**Antimony-doped crystals: computed distance to the site's neighbours and change in volume per atom**

For 10 antimony-doped crystals, distance to the site's neighbours and change in volume per atom were calculated with PBE+D3(BJ) in the unnamed code. The table sums up what came out.

```json
[
  {"crystal": "TiSnSeS3", "crystal structure": "P3m1", "defect": "Sb-doped, +1.6% biaxial strain in the (0001) plane, cell of 24 atoms", "mean distance to neighbours (Å)": 2.939, "change in volume (%)": 1.4},
  {"crystal": "SnSeS", "crystal structure": "P3m1", "defect": "Sb-doped, −1.2% biaxial strain in the (0001) plane, cell of 27 atoms", "mean distance to neighbours (Å)": 2.918, "change in volume (%)": 0.3},
  {"crystal": "HfSe2", "crystal structure": "CdI2 type", "defect": "Sb-doped, cell of 27 atoms", "mean distance to neighbours (Å)": 2.876, "change in volume (%)": -0.5},
  {"crystal": "WMoTe2Se2", "crystal structure": "P3m1", "defect": "Sb-doped, cell of 24 atoms", "mean distance to neighbours (Å)": 2.856, "change in volume (%)": 3.3},
  {"crystal": "W2SeS3", "crystal structure": "P-3m1", "defect": "Sb-doped, cell of 36 atoms", "mean distance to neighbours (Å)": 2.789, "change in volume (%)": 0.6},
  {"crystal": "Mo2TeSe3", "crystal structure": "P3m1", "defect": "Sb-doped, −1.5% biaxial strain in the (0001) plane, cell of 54 atoms", "mean distance to neighbours (Å)": 2.735, "change in volume (%)": -0.3},
  {"crystal": "TaW3Se4S4", "crystal structure": "P3m1", "defect": "Sb-doped, cell of 36 atoms", "mean distance to neighbours (Å)": 2.721, "change in volume (%)": 2.2},
  {"crystal": "NbMoS4", "crystal structure": "P-6m2", "defect": "Sb-doped, +3% biaxial strain in the (0001) plane, cell of 24 atoms", "mean distance to neighbours (Å)": 2.611, "change in volume (%)": 0.2},
  {"crystal": "AlS", "crystal structure": "P6_3mc", "defect": "Sb-doped, cell of 48 atoms", "mean distance to neighbours (Å)": 2.602, "change in volume (%)": 1.0},
  {"crystal": "W3MoS8", "crystal structure": "Imm2", "defect": "Sb-doped, cell of 48 atoms", "mean distance to neighbours (Å)": 2.546, "change in volume (%)": 1.9}
]
```

Knowing the distance to the site's neighbours of a crystal here tells you little about its change in volume per atom. If we split the table, the 7 crystals that contain selenium come to 2.833 Å on average for distance to the site's neighbours, and the remaining ones to 2.586 Å.

For Sb-doped Mo2TeSe3 and Sb-doped TaW3Se4S4 the distance to the site's neighbours is almost equal (2.735 Å vs. 2.721 Å), whereas the change in volume per atom is clearly different (-0.3 % vs. 2.2 %). The distance to the site's neighbours is largest for Sb-doped TiSnSeS3, at 2.939 Å, and smallest for Sb-doped W3MoS8, at 2.546 Å.